For 6 crystals of space group P-1 that contain silicon, the lattice parameter b, mean nearest-neighbour distance and band gap were calculated with PBEsol in the unnamed code and are given in the table.

\begin{tabular}{lrrr}
\hline
crystal & b (Å) & mean nearest-neighbour distance (Å) & band gap (eV) \\
\hline
SiGe2SnO8 & 5.3025 & 1.84 & 1.8 \\
Zr2SiSnO8 & 5.5175 & 1.91 & 2.7 \\
Si4GeSn & 6.9103 & 2.39 & 0.4 \\
PdPt3Si4 & 6.6203 & 2.42 & 0.0 \\
ZrHfTi2Si4 & 6.7055 & 2.52 & 0.0 \\
Zr3HfSi8 & 7.3384 & 2.56 & 0.0 \\
\hline
\end{tabular}

Mean nearest-neighbour distance and lattice parameter b tend to rise together in this table. An exception: PdPt3Si4, with mean nearest-neighbour distance 2.42 Å, has a lattice parameter b of 6.6203 Å, while Si4GeSn, with mean nearest-neighbour distance 2.39 Å, has 6.9103 Å. So PdPt3Si4 has the larger mean nearest-neighbour distance, but its lattice parameter b is smaller. Averaged over the 3 crystals that contain tin, the lattice parameter b is 5.9101 Å. For the remaining crystals it is 6.8881 Å. The largest lattice parameter b in the table belongs to Zr3HfSi8 (7.3384 Å), the smallest to SiGe2SnO8 (5.3025 Å).

These results say nothing about whether all the crystals can be made, and some are purely hypothetical.